# Crystals that contain oxygen: band gaps

We consider 19 crystals that contain oxygen. Their band gaps, given in the table, are results of SCAN calculations carried out in VASP. It should be mentioned that the crystal structures had been relaxed with PBE before these values were calculated. The mean atomic mass in the table is not a result of the calculations. It follows directly from the chemical formula.

```
crystal     structure  band gap (eV)  mean atomic mass (u)
VWO4           Pmn2_1            0.0                 49.80
Mn2AlO4      I4_1/amd            0.0                 28.69
NaBiO3            R-3            1.4                 55.99
ZrSi2PbO8        Pmmm            0.7                 40.22
V2Mn2O7          C2/m            0.3                 29.43
LaGa2BiO6         R32            2.6                 58.33
Ag2PdP2O7        C2/c            1.5                 41.34
ZrSi2GeO8        P2/m            1.9                 29.00
PtIrO4           Cmmm            0.0                 75.22
WSO6           P4/mmm            0.0                 38.99
KNaPd4O6          R3m            0.4                 48.65
Au2AsPO8           C2            2.2                 52.32
Ba2TiPbO6      P4/mmm            0.6                 62.57
Fe2OF3           Cmcm            0.0                 30.78
Cd2As2O7         C2/m            2.0                 44.24
ReWO6          P4/mmm            0.0                 58.26
HfTi2Pb3O9     P4/mmm            2.0                 69.32
ZnCdO2         P4/mmm            0.0                 52.45
W2TeO9           Cmmm            0.8                 53.27
```

No clear tendency links the band gap with the mean atomic mass in this set of crystals. The 4 crystals that contain tungsten have a mean band gap of 0.2 eV, the others one of 1.0 eV.